The following table contains calculated values of the minimum direct gaps for 11 crystals of two elements. The calculations were carried out in GPAW with HSE06@PBE. The structures used here were obtained beforehand by relaxation with PBEsol. The values of the mean atomic mass follow directly from the chemical formula and are not calculated results.

| crystal | minimum direct gap (eV) | mean atomic mass (u) |
|---|---|---|
| BeF2 (P3_121) | 10.849 | 15.67 |
| CdP2 (P4_32_12) | 2.297 | 58.12 |
| BiF3 (Pnma) | 6.736 | 66.49 |
| In5Cl9 (R-3c) | 3.644 | 63.80 |
| LaCl3 (P6_3/m) | 6.744 | 61.31 |
| SiC3 (Imm2) | 2.116 | 16.03 |
| Nb2O5 (P2/m) | 4.276 | 37.97 |
| SnO2 (Fddd) | 3.785 | 50.24 |
| SnF2 (rutile) | 3.662 | 52.24 |
| Ta2O5 (Cmmm) | 4.561 | 63.13 |
| BaSe (rock salt) | 2.971 | 108.15 |

The smallest minimum direct gap is obtained for SiC3, with 2.116 eV, and the largest for BeF2, with 10.849 eV. The mean atomic mass and the minimum direct gap do not appear to be related in any clear way here. For the 3 crystals that contain fluorine, the mean minimum direct gap is 7.082 eV. For the remaining crystals it is 3.799 eV.